**Crystals of three elements: elastic constant C11, elastic constant C12, elastic constant C44 and density**

The table lists elastic constant C11, elastic constant C12, elastic constant C44 and density for 8 crystals of three elements, all computed with PBE in the unnamed code.

```
crystal  structure  C11 (GPa)  C12 (GPa)  C44 (GPa)  density (g/cm³)
TiWO4        I-4m2        488        200         58              7.3
ZrTa2N3      P-62m        484        189        154             11.5
Hf2TiMo    Heusler        172        110         41             10.9
Ti2CuAg       P4mm        167         98         83              7.0
Al3BAs4      P-43m        124         53         60              3.9
InRuSn4     I4/mcm        109         36         11              8.0
Eu2TeS      P4/mmm         77         36         20              6.3
Ca3SnO       Pm-3m        107         29         51              3.7
```

The highest density belongs to ZrTa2N3 (11.5 g/cm³) and the lowest to Ca3SnO (3.7 g/cm³). Where the density is higher, the elastic constant C12 is mostly higher as well. Hf2TiMo breaks the pattern relative to TiWO4, with a higher density (10.9 g/cm³ vs 7.3 g/cm³) but a lower elastic constant C12 (110 GPa vs 200 GPa). InRuSn4 and Ti2CuAg also break the trend: InRuSn4 has the higher density (8.0 g/cm³ against 7.0 g/cm³), yet its elastic constant C12 is lower (36 GPa against 98 GPa).